## Computed values of mean nearest-neighbour distance and ionisation energy for sheets that contain germanium

For 10 sheets that contain germanium, the mean nearest-neighbour distance and ionisation energy were obtained from r2SCAN+D3(BJ) calculations carried out with GPAW, and the results are collected in the following table.

```json
[
  {"crystal": "GeI2", "form": "single layer", "mean nearest-neighbour distance (Å)": 3.01, "ionisation energy (eV)": 6.05},
  {"crystal": "GeSn3Se8", "form": "single layer", "mean nearest-neighbour distance (Å)": 2.64, "ionisation energy (eV)": 6.17},
  {"crystal": "GeSn2Se6", "form": "2 layers", "mean nearest-neighbour distance (Å)": 2.63, "ionisation energy (eV)": 6.11},
  {"crystal": "GeSe2", "form": "single layer", "mean nearest-neighbour distance (Å)": 2.55, "ionisation energy (eV)": 5.89},
  {"crystal": "CdGeBr6", "form": "single layer", "mean nearest-neighbour distance (Å)": 2.53, "ionisation energy (eV)": 7.28},
  {"crystal": "GeSnSe2S2", "form": "single layer", "mean nearest-neighbour distance (Å)": 2.51, "ionisation energy (eV)": 6.11},
  {"crystal": "GeAs", "form": "2 layers", "mean nearest-neighbour distance (Å)": 2.44, "ionisation energy (eV)": 5.09},
  {"crystal": "GeAsSe", "form": "3 layers", "mean nearest-neighbour distance (Å)": 2.39, "ionisation energy (eV)": 5.86},
  {"crystal": "GeS2", "form": "2 layers", "mean nearest-neighbour distance (Å)": 2.24, "ionisation energy (eV)": 5.93},
  {"crystal": "Ge2CO2", "form": "single layer", "mean nearest-neighbour distance (Å)": 1.83, "ionisation energy (eV)": 7.83}
]
```

No clear relation between the mean nearest-neighbour distance and the ionisation energy appears in this table. GeSe2 and CdGeBr6 have nearly the same mean nearest-neighbour distance, 2.55 Å and 2.53 Å, yet their ionisation energies differ clearly, at 5.89 eV and 7.28 eV. At the upper end of the range of ionisation energies stands Ge2CO2 with 7.83 eV, and at the lower end GeAs with 5.09 eV.